Density, shear modulus and elastic constant C11 of crystals that contain tin

The table lists the density, shear modulus and elastic constant C11 of 7 crystals that contain tin, as calculated with LDA in VASP.

\begin{tabular}{lrrrr}
\hline
crystal & structure & density (g/cm³) & shear modulus (GPa) & C11 (GPa) \\
\hline
Ca2TiSnO6 & P4/mmm & 4.79 & 100 & 320 \\
Sr2ZrSnO6 & Fm-3m & 5.96 & 96 & 347 \\
MgSnO3 & cubic perovskite & 5.07 & 75 & 340 \\
Mg2ZrSnO6 & P4/mmm & 4.59 & 74 & 275 \\
LaSn3 & Cu3Au type & 7.93 & 35 & 101 \\
PtSn2 & fluorite & 10.85 & 28 & 160 \\
LiPd2Sn & Heusler & 9.44 & 24 & 143 \\
\hline
\end{tabular}

A higher shear modulus is in general accompanied by a lower density. The tendency is not followed by Sr2ZrSnO6 and Mg2ZrSnO6. Although the shear modulus of Sr2ZrSnO6 is higher (96 GPa against 74 GPa), its density is higher than that of Mg2ZrSnO6 (5.96 g/cm³ against 4.59 g/cm³). For the 4 crystals that contain oxygen, the mean density amounts to 5.10 g/cm³. For all others it is 9.41 g/cm³. The highest density in the table is found for PtSn2 (10.85 g/cm³), the lowest for Mg2ZrSnO6 (4.59 g/cm³).

Calculations of this kind do not show whether all of these crystals can be made, and some of them exist only on paper.